# Calculated maximum gap near the Fermi level and maximum atomic spin moment for point defects in crystals that contain aluminium

For 16 point defects in crystals that contain aluminium, maximum gap near the Fermi level and maximum atomic spin moment were computed at the LDA level with CP2K, as listed below. Before the calculations, each structure was relaxed using PBE.

```
crystal	crystal structure	defect	max. gap near the Fermi level (eV)	max. spin moment of an atom (μB)
AlGaO3	R-3	25% Zn	2.9	0.144
AlB2N3	Cm	N vacancy (next to 2 B), cell of 29 atoms	0.8	0.321
VAlO4	P6_3mc	Pb-doped, cell of 36 atoms	2.4	0.342
GaAlP2	P3m1	Ga vacancy, cell of 35 atoms	1.1	0.365
Al2GaInO6	R3	Pb-doped, cell of 40 atoms	1.3	0.378
AlGa3O6	R3	Al vacancy, cell of 39 atoms	2.6	0.418
Al2O3	R-3c	Al vacancy, cell of 39 atoms	5.3	0.464
Al4SbP3	R3m	Al vacancy (site 4 of 4), cell of 31 atoms	0.4	0.489
Al2Ga3InN6	Cm	N interstitial, cell of 25 atoms	0.4	0.618
Ca4Al6O13	I-43m	Ca vacancy, cell of 45 atoms	3.7	0.667
AlP	zinc blende	Al-on-P antisite, cell of 32 atoms	0.4	0.696
GaAlN2	P3m1	Al vacancy, cell of 35 atoms	2.0	0.700
InAlN2	I-42d	Al vacancy, cell of 31 atoms	0.3	0.706
AlF3	Cmcm	Sn-doped, cell of 24 atoms	3.5	0.821
Al2AsP	P-4m2	Ti-doped, cell of 32 atoms	0.9	0.971
LaYAl2O6	R32	Ti-doped, cell of 40 atoms	2.5	1.039
```

Sorting by maximum atomic spin moment gives no recognizable pattern in maximum gap near the Fermi level. Ti-doped LaYAl2O6 has the largest maximum atomic spin moment in the table, 1.039 μB, and AlGaO3 with 25% Zn the smallest, 0.144 μB.